### Computed band gaps for crystals of space group C2/m

For 12 crystals of space group C2/m, the table gives band gaps as calculated with LDA in CP2K 2026.2. The crystal structures were relaxed beforehand with another method, PBEsol. The mean atomic mass needs no calculation of the crystal, since the formula fixes it.

```
crystal    band gap (eV)  mean atomic mass (u)
Pb5Te2Se3           0.33                152.81
Ge5Sn2Se7           0.00                 82.38
ZrVNi4              0.00                 62.82
Fe3Ni2              0.00                 56.98
Mn2Fe3              0.00                 55.48
SiGe                0.48                 50.36
La2AlFeO6           0.56                 45.66
Sc2InN3             0.90                 41.13
Al2Ni               0.00                 37.55
ZrTiO4              3.23                 33.85
Al5InN6             3.16                 27.81
NaN3                3.82                 16.25
```

As a rule, a larger band gap goes with a lower mean atomic mass in this table. Against the trend, the mean atomic mass of Pb5Te2Se3 (152.81 u) is higher than that of Fe3Ni2 (56.98 u), even though the band gap of Pb5Te2Se3 is larger, 0.33 eV against 0.00 eV. A mean band gap of 2.63 eV belongs to the 3 crystals that contain nitrogen. For the remaining crystals it is 0.51 eV.